The table below lists the density and mean nearest-neighbour distance of 11 crystals of space group R-3, calculated with MACE-MPA-0 in MACE 0.3.16. The formula alone determines the mean atomic mass, so that column is not a result of the calculations.

| crystal | mean atomic mass (u) | density (g/cm³) | mean nearest-neighbour distance (Å) |
|---|---|---|---|
| Li8CeO6 | 19.44 | 3.239 | 1.9740 |
| Li8SnO6 | 18.01 | 3.278 | 1.9581 |
| Sc2O3 | 27.58 | 3.622 | 2.0763 |
| LiPtF6 | 39.50 | 4.785 | 1.9500 |
| FeNiGe2O6 | 35.58 | 5.189 | 1.9310 |
| MnGeO3 | 35.11 | 5.264 | 1.9524 |
| ScIn3O6 | 48.54 | 6.225 | 2.1249 |
| Ba2InSbO6 | 60.72 | 6.800 | 2.2231 |
| Ba2TaBiO6 | 76.06 | 7.736 | 2.2023 |
| Sr2Hf7O16 | 67.23 | 8.793 | 2.1188 |
| W6Mo | 171.28 | 17.815 | 2.7450 |

Among these crystals, FeNiGe2O6 has the smallest mean nearest-neighbour distance (1.9310 Å) and W6Mo the largest (2.7450 Å). Where the mean atomic mass is higher, the mean nearest-neighbour distance is usually larger too. An exception is LiPtF6: its mean atomic mass is higher than that of Li8CeO6 (39.50 u against 19.44 u), yet its mean nearest-neighbour distance is smaller (1.9500 Å against 1.9740 Å). Take one more pair, FeNiGe2O6 and Li8SnO6. The mean atomic mass is 35.58 u for FeNiGe2O6 and 18.01 u for Li8SnO6, so FeNiGe2O6 has the higher mean atomic mass. Still, the mean nearest-neighbour distance of FeNiGe2O6 (1.9310 Å) is smaller than that of Li8SnO6 (1.9581 Å).